Using VASP 6.6.1 and PBEsol, we calculated the substitution energy and density of states near the Fermi level for 15 phosphorus-doped crystals, and the table shows the results.

| crystal | crystal structure | defect | substitution energy (eV) | DOS within 0.4 eV of the Fermi level (states/eV per atom) |
|---|---|---|---|---|
| Ge | diamond | P-doped, cell of 32 atoms | 0.6 | 0.135 |
| NiPtAs4 | P2_1/c | P-doped, cell of 24 atoms | -0.1 | 0.202 |
| Zr3HfCN3 | P3m1 | P-doped, cell of 32 atoms | 0.9 | 0.269 |
| Cu3AsS4 | Pmn2_1 | P-doped, cell of 32 atoms | 0.8 | 0.278 |
| Ta2C | CdI2 type | P-doped, cell of 27 atoms | 1.8 | 0.319 |
| Ta2NbC3 | I4/mmm | P-doped, cell of 30 atoms | 1.6 | 0.336 |
| InSb | Cmcm | P-doped, cell of 24 atoms | 0.3 | 0.360 |
| Co9S8 | Fm-3m | P-doped, cell of 34 atoms | 0.1 | 0.410 |
| WMo3N4 | P-6m2 | P-doped, cell of 32 atoms | 2.2 | 0.420 |
| WMoC | I-4m2 | P-doped, cell of 30 atoms | 2.1 | 0.444 |
| ScS | rock salt | P-doped, cell of 32 atoms | 0.5 | 0.492 |
| VC | rock salt | P-doped, cell of 32 atoms | 1.3 | 0.504 |
| Nb2SnC | P6_3/mmc | P-doped, cell of 32 atoms | 0.7 | 0.509 |
| MgNi3C | Pm-3m | P-doped, cell of 40 atoms | -0.7 | 0.577 |
| SrMn2As2 | P-3m1 | P-doped, cell of 30 atoms | -0.5 | 0.776 |

Of all the crystals here, P-doped WMo3N4 has the highest substitution energy (2.2 eV) and P-doped MgNi3C the lowest (-0.7 eV). Knowing the density of states near the Fermi level of a crystal here tells you little about its substitution energy. The defects here are neutral, and their energies refer to atoms exchanged with the pure elements.